Calculated values of shear modulus and bulk modulus for 6 crystals that contain cadmium follow. All runs used PBEsol in the unnamed code.

```json
[
  {"crystal": "Cd5TeSe2S2 (I-4m2)", "shear modulus (GPa)": 15.68, "bulk modulus (GPa)": 52.94},
  {"crystal": "Cr2CdO4 (spinel)", "shear modulus (GPa)": 54.54, "bulk modulus (GPa)": 184.22},
  {"crystal": "CdSn5S6 (C2/m)", "shear modulus (GPa)": 25.61, "bulk modulus (GPa)": 59.32},
  {"crystal": "Cd3HgTe2SeS (Cm)", "shear modulus (GPa)": 14.02, "bulk modulus (GPa)": 47.02},
  {"crystal": "Li2CdAg (F-43m)", "shear modulus (GPa)": 12.77, "bulk modulus (GPa)": 48.65},
  {"crystal": "ZnBe2CdTe2Se2 (Cm)", "shear modulus (GPa)": 29.04, "bulk modulus (GPa)": 58.30}
]
```

- The highest bulk modulus belongs to Cr2CdO4, the lowest to Cd3HgTe2SeS.
- The bulk modulus tends to be higher where the shear modulus is higher.
- One exception: Cd3HgTe2SeS has a higher shear modulus than Li2CdAg (14.02 GPa against 12.77 GPa), while its bulk modulus is lower (47.02 GPa against 48.65 GPa).
- The bulk modulus averages 52.75 GPa over the 3 crystals that contain selenium and 97.40 GPa over all others.